## Computed mean nearest-neighbour distance, effective hole mass and band gap for crystals that contain indium

This table contains the mean nearest-neighbour distance, effective hole mass and band gap of 10 crystals that contain indium. All values were obtained from calculations with LDA in CP2K 2026.2.

| crystal | structure | mean nearest-neighbour distance (Å) | hole mass (mₑ) | band gap (eV) |
|---|---|---|---|---|
| VInSi2O8 | I-4m2 | 1.6871 | 2.05 | 1.1 |
| InBO3 | R-3c | 1.5313 | 1.48 | 2.9 |
| InTlB2O6 | R-3 | 1.5400 | 1.41 | 1.7 |
| ScInO3 | R32 | 2.0794 | 1.33 | 2.9 |
| YAl3In2N6 | Cm | 1.9446 | 1.32 | 1.6 |
| YInN2 | P-4m2 | 2.1878 | 0.95 | 0.6 |
| ScIn2BN4 | P3m1 | 1.9090 | 0.71 | 0.8 |
| ScAl2In2N5 | R3m | 1.9637 | 0.68 | 1.3 |
| In2TeS | Pmn2_1 | 2.6144 | 0.41 | 0.5 |
| Y2ScInN4 | P2/m | 2.3092 | 0.39 | 0.6 |

On the whole, the band gap is larger where the effective hole mass is larger. The tendency does not hold for VInSi2O8 and ScInO3. The effective hole mass is 2.05 mₑ for VInSi2O8 and 1.33 mₑ for ScInO3, but the band gap of VInSi2O8, 1.1 eV, is smaller than the 2.9 eV of ScInO3. The same irregularity appears for YInN2 relative to ScAl2In2N5. Here YInN2 has the larger effective hole mass of the two, with 0.95 mₑ against 0.68 mₑ, and yet its band gap is smaller, amounting to 0.6 eV as against 1.3 eV for ScAl2In2N5. ScInO3 and YAl3In2N6 have nearly the same effective hole mass (1.33 mₑ and 1.32 mₑ), yet their band gap differs clearly (2.9 eV against 1.6 eV).

Calculations of this kind do not establish whether all of these crystals can be synthesised, and some of them exist only on paper.